Calculated minimum direct gaps of crystals of space group R-3

For 7 crystals of space group R-3, the minimum direct gaps were calculated with LDA using CP2K 2026.2. The results are collected in the following table. The geometries were not relaxed in these calculations but taken from an earlier relaxation with PBEsol. The column for mean atomic mass requires no calculation of the kind described above. It is determined by the formula.

```
crystal  minimum direct gap (eV)  mean atomic mass (u)
KBrF6                        3.9                    29
CdTiO3                       3.0                    42
GaInO3                       1.8                    47
YCu3S3                       1.3                    54
Cu3BiS3                      0.6                    71
YCu3Se3                      0.9                    74
YCu3Te3                      1.0                    95
```

Crystals with a higher mean atomic mass tend to have a smaller minimum direct gap. Comparing YCu3Te3 with Cu3BiS3 gives a counterexample. The mean atomic mass is higher for YCu3Te3 (95 u against 71 u), while the minimum direct gap is larger (1.0 eV against 0.6 eV).